Mean nearest-neighbour distance and band gap across films with (110) faces that contain fluorine

Ran 10 films with (110) faces that contain fluorine in GPAW 26.7.0 with PBE. The table lists the resulting mean nearest-neighbour distance and band gap.

<table>
<tr><th>crystal</th><th>crystal structure</th><th>film</th><th>mean nearest-neighbour distance (Å)</th><th>band gap (eV)</th></tr>
<tr><td>CsRbClF(110)</td><td>P4mm</td><td>9.5 Å</td><td>2.8666</td><td>4.475</td></tr>
<tr><td>Na2ClF(110)</td><td>P4/mmm</td><td>10.6 Å</td><td>2.4785</td><td>5.021</td></tr>
<tr><td>Pb2ClOF(110)</td><td>Cmme</td><td>8.0 Å</td><td>2.4001</td><td>2.537</td></tr>
<tr><td>Cs2ScInF6(110)</td><td>Fm-3m</td><td>10.0 Å</td><td>2.2865</td><td>3.000</td></tr>
<tr><td>Cs2GeF6(110)</td><td>Fm-3m</td><td>9.7 Å</td><td>2.1316</td><td>5.810</td></tr>
<tr><td>K2SiBrF5(110)</td><td>–</td><td>12 Å, Br at the surface</td><td>2.0479</td><td>1.604</td></tr>
<tr><td>ZnF2(110)</td><td>rutile</td><td>6.8 Å</td><td>1.9910</td><td>3.373</td></tr>
<tr><td>KNaGeF6(110)</td><td>F-43m</td><td>11.7 Å</td><td>1.9795</td><td>5.247</td></tr>
<tr><td>K2SiF6(110)</td><td>Fm-3m</td><td>11.7 Å</td><td>1.9709</td><td>6.696</td></tr>
<tr><td>PtF4(110)</td><td>Fdd2</td><td>10.1 Å</td><td>1.9236</td><td>0.000</td></tr>
</table>

The band gap of K2SiF6(110) is the largest here, 6.696 eV. That of PtF4(110) is the smallest, 0.000 eV. In this table, mean nearest-neighbour distance does not track band gap in any visible way.